This entry collects 8 crystals that contain platinum. For each one I list the Young's modulus, bulk modulus and mean nearest-neighbour distance, calculated in UPET at the PET-OMat-S level.

| crystal | structure | Young's modulus (GPa) | bulk modulus (GPa) | mean nearest-neighbour distance (Å) |
|---|---|---|---|---|
| LuPtBi | half-Heusler | 114 | 94.9 | 2.8857 |
| Mn2Pd5Pt | P4/mmm | 141 | 146.2 | 2.7704 |
| Al5PtW2 | P4/mmm | 200 | 154.9 | 2.7270 |
| Ni2PtSi2Ge | Pm | 137 | 155.2 | 2.4069 |
| MnFe3Pd2Pt2 | P4mm | 185 | 155.4 | 2.6896 |
| CoNi2Cu6Pt3 | Pmm2 | 177 | 172.6 | 2.5726 |
| CaLiZr2Pt12 | I4/mmm | 196 | 176.2 | 2.8094 |
| Ta8Ni3Pt | I4/m | 210 | 212.3 | 2.5587 |

The Young's modulus and the bulk modulus tend to rise together in this table, although a few rows break the pattern. One exception is Al5PtW2: its Young's modulus is higher than that of CoNi2Cu6Pt3 (200 GPa against 177 GPa), yet its bulk modulus is lower (154.9 GPa against 172.6 GPa). The bulk modulus runs from 94.9 GPa for LuPtBi up to 212.3 GPa for Ta8Ni3Pt. Averaged over the 3 crystals that contain nickel, the bulk modulus is 180.0 GPa. For the rest it is 145.5 GPa.